The table below lists the volume per atom and density of 12 crystals of four elements, calculated with PET-OMat-S in UPET 0.3.1.

| crystal | structure | volume per atom (Å³) | density (g/cm³) |
|---|---|---|---|
| SnPb4TeS4 | R3m | 28.209 | 7.08 |
| Zn2CdSe2S | P3m1 | 24.447 | 4.90 |
| Si2Ge4Sn3C | Imm2 | 23.164 | 5.12 |
| AuPtGe5Sn3 | P1 | 21.467 | 8.60 |
| MgZrInRu | P4mm | 19.442 | 7.08 |
| TaNbAlMo3 | Cmm2 | 16.462 | 9.90 |
| TaNbV2O10 | Amm2 | 16.177 | 3.93 |
| LaLuY2O6 | Pm | 14.211 | 6.87 |
| AlGaFeF9 | P3m1 | 13.624 | 3.29 |
| ZrHf2CN2 | C2 | 12.135 | 11.13 |
| Ca4Mn2Al2O11 | P4/mmm | 11.218 | 3.90 |
| TaV2MoC4 | C2/m | 9.979 | 8.88 |

The volume per atom ranges from 9.979 Å³ for TaV2MoC4 to 28.209 Å³ for SnPb4TeS4. The volume per atom and the density show no clear relation in this table. Density is the mean atomic mass over the volume per atom. For a mass in u and a volume in Å³, the factor 1.6605 converts the quotient to g/cm³.